# Properties of point defects in crystals that contain cobalt: density of states near the Fermi level and change in volume per atom

For 9 point defects in crystals that contain cobalt, the density of states near the Fermi level and change in volume per atom were computed with PBEsol using VASP, and the results are given in the table.

```
crystal    crystal structure                      defect  DOS within 0.4 eV of the Fermi level (states/eV per atom)  change in volume (%)
Co2NiPt                 P3m1                      25% Fe                                                       0.97                 −2.74
YCo5                  P6/mmm                    6.67% Ni                                                       1.43                  0.04
Al7Co                   P2/m                    3.57% Ge                                                       0.46                  0.11
Fe6CoPt               P4/mmm                    4.17% Mn                                                       0.83                  0.20
Co3S4                  Fd-3m                    16.7% Ni                                                       0.55                  0.70
Nb4CoSi               P4/mcc  Al-doped, cell of 24 atoms                                                       0.92                  0.85
Fe2CoNiB4                 Pm                      25% Cu                                                       0.45                  0.99
CoNiO2                  R-3m  Cu-doped, cell of 28 atoms                                                       0.75                  1.56
Co2NiSi6               P-3m1                    12.5% Al                                                       0.25                  2.79
```

The highest density of states near the Fermi level belongs to YCo5 with 6.67% Ni (1.43 states/eV per atom), the lowest to Co2NiSi6 with 12.5% Al (0.25 states/eV per atom). There is a general tendency for the change in volume per atom to be smaller when the density of states near the Fermi level is higher. The tendency does not hold for Al-doped Nb4CoSi and Al7Co with 3.57% Ge: Al-doped Nb4CoSi has the higher density of states near the Fermi level of the two, 0.92 states/eV per atom against 0.46 states/eV per atom, but its change in volume per atom, 0.85 %, is larger than that of Al7Co with 3.57% Ge, 0.11 %.